# Crystals of space group P3m1 and their longitudinal speed of sound, density and Poisson's ratio

We calculated the longitudinal speed of sound, density and Poisson's ratio of 8 crystals of space group P3m1 at the PET-MAD-S 1.6 level with UPET. The values are listed in the table below.

```json
[
  {"crystal": "Zr3HfRe8", "longitudinal speed of sound (km/s)": 3.526, "density (g/cm³)": 15.46, "Poisson's ratio": 0.41},
  {"crystal": "CuAgIrRu", "longitudinal speed of sound (km/s)": 4.705, "density (g/cm³)": 13.55, "Poisson's ratio": 0.30},
  {"crystal": "GaInBiP", "longitudinal speed of sound (km/s)": 3.325, "density (g/cm³)": 6.13, "Poisson's ratio": 0.33},
  {"crystal": "AlGaIn4Sb6", "longitudinal speed of sound (km/s)": 3.729, "density (g/cm³)": 5.39, "Poisson's ratio": 0.29},
  {"crystal": "MgSnN2", "longitudinal speed of sound (km/s)": 6.477, "density (g/cm³)": 5.04, "Poisson's ratio": 0.28},
  {"crystal": "Al2InBSb4", "longitudinal speed of sound (km/s)": 4.311, "density (g/cm³)": 4.96, "Poisson's ratio": 0.27},
  {"crystal": "MgGeN2", "longitudinal speed of sound (km/s)": 7.566, "density (g/cm³)": 4.34, "Poisson's ratio": 0.25},
  {"crystal": "MgSiN2", "longitudinal speed of sound (km/s)": 9.619, "density (g/cm³)": 3.09, "Poisson's ratio": 0.24}
]
```

As a rule, though not in every case, the Poisson's ratio is higher for crystals whose density is higher. The trend does not hold for CuAgIrRu and GaInBiP. The density is higher for CuAgIrRu (13.55 g/cm³) than for GaInBiP (6.13 g/cm³), but the Poisson's ratio of CuAgIrRu, 0.30, is lower than the 0.33 of GaInBiP. The values MgSiN2 0.24, MgGeN2 0.25, MgSnN2 0.28 show a monotonic increase in the Poisson's ratio as the varying element descends its group. The calculations say nothing about whether all of these crystals can be made. Some of them have so far been described only on paper.